### A table of crystals of four elements and their bulk modulus and Young's modulus

Here are 7 crystals of four elements with their bulk modulus and Young's modulus. None of these numbers were measured. They come from PET-MAD-S 1.6+D3(BJ) calculations run in UPET. One column needs no calculation. The mean atomic mass comes straight from the formula.

```
crystal             bulk modulus (GPa)  Young's modulus (GPa)  mean atomic mass (u)
AlGa2In3N6 (Cm)                  168.6                    204                  49.6
Al2GaB3P6 (Cm)                   103.0                    186                  28.5
Na2ZrMoO6 (R3)                   124.8                    150                  32.9
In6SbAsP4 (Cm)                    60.9                     70                  84.1
Zn2Cd2TeS3 (Pmm2)                 61.4                     59                  72.4
Al4Te2SeS (P3)                    23.6                     37                  59.3
Cs2MgCdBr6 (P-3m1)                16.4                     16                  88.2
```

In most cases, the crystal with the higher Young's modulus also has the higher bulk modulus. The tendency does not hold for Al2GaB3P6 and Na2ZrMoO6. With 186 GPa against 150 GPa, Al2GaB3P6 has the higher Young's modulus, but with 103.0 GPa against 124.8 GPa, its bulk modulus is lower.